Below are the distance to the site's neighbours and substitution energy of 15 vanadium-doped crystals, obtained from PBEsol calculations in VASP.

```
crystal    crystal structure                     defect  mean distance to neighbours (Å)  substitution energy (eV)
Ti2Nb2CN3               Pmmm  V-doped, cell of 32 atoms                            2.151                      1.71
TiMoC2                  R-3m  V-doped, cell of 28 atoms                            2.113                     -0.87
TaW2Mo2C5               P3m1  V-doped, cell of 40 atoms                            2.168                      0.35
Al2SiO5                  P-1  V-doped, cell of 32 atoms                            1.778                      2.42
NbMoN2                 P-6m2  V-doped, cell of 36 atoms                            2.124                     -2.05
NbSiAs                P4/nmm  V-doped, cell of 24 atoms                            2.625                      0.65
Ti4C3N                 Pm-3m  V-doped, cell of 32 atoms                            2.110                      1.13
Nb2MoN3                P-6m2  V-doped, cell of 24 atoms                            2.157                      0.04
CsRbSCl6               F-43m  V-doped, cell of 36 atoms                            2.304                     -4.63
ZnCdW2O8                  P2  V-doped, cell of 24 atoms                            1.908                      1.80
ZrHfMo4                F-43m  V-doped, cell of 24 atoms                            3.110                      1.57
Ti3CoCuRu               P4mm  V-doped, cell of 24 atoms                            2.743                      0.96
MoN2                P6_3/mmc  V-doped, cell of 24 atoms                            2.035                     -0.41
TaRu3             Cu3Au type  V-doped, cell of 32 atoms                            2.665                      0.48
MgHg2Te2S               P3m1  V-doped, cell of 24 atoms                            2.212                      2.04
```

Among these crystals, the distance to the site's neighbours is largest for V-doped ZrHfMo4 (3.110 Å) and smallest for V-doped Al2SiO5 (1.778 Å). Ranked by substitution energy, the crystals show no orderly sequence in distance to the site's neighbours.